Calculated densities of states near the Fermi level for a set of crystals that contain nitrogen

Below are LDA values of densities of states near the Fermi level for 14 crystals that contain nitrogen, obtained with FLEUR. Geometries come from an earlier relaxation with PBEsol. Mean atomic masses derive from the chemical formulas, not from the calculations.

\begin{tabular}{lrrr}
\hline
crystal & structure & DOS within 0.2 eV of the Fermi level (states/eV per atom) & mean atomic mass (u) \\
\hline
RuN & zinc blende & 0.63 & 57.54 \\
WMo2N3 & P-6m2 & 0.55 & 69.63 \\
In4C3N & Pm-3m & 0.54 & 63.66 \\
La3InN & Pm-3m & 0.53 & 109.11 \\
TiNb2MoN4 & P3m1 & 0.44 & 48.21 \\
Hf2Nb3N5 & I4/mmm & 0.40 & 70.57 \\
HfTiN2 & P4/nmm & 0.38 & 63.59 \\
Hf2Ti3N5 & I4/mmm & 0.38 & 57.06 \\
GaCu3N & Pm-3m & 0.37 & 54.87 \\
Hf4TiCN4 & R3m & 0.31 & 82.99 \\
Hf2TaC2N & P3m1 & 0.27 & 95.99 \\
Hf2NbC2N & P3m1 & 0.27 & 81.32 \\
Al2GaAsN2 & P3m1 & 0.18 & 37.77 \\
Ga2AsN & P3m1 & 0.14 & 57.09 \\
\hline
\end{tabular}

Extremes of density of states near the Fermi level: RuN at 0.63 states/eV per atom and Ga2AsN at 0.14 states/eV per atom. No clear trend links the density of states near the Fermi level to the mean atomic mass for these crystals.

The density of states near the Fermi level barely separates In4C3N (0.54 states/eV per atom) from La3InN (0.53 states/eV per atom), whereas the mean atomic mass does: 63.66 u against 109.11 u. A mean density of states near the Fermi level of 0.23 states/eV per atom holds for the 3 crystals that contain gallium, compared with 0.43 states/eV per atom for the others.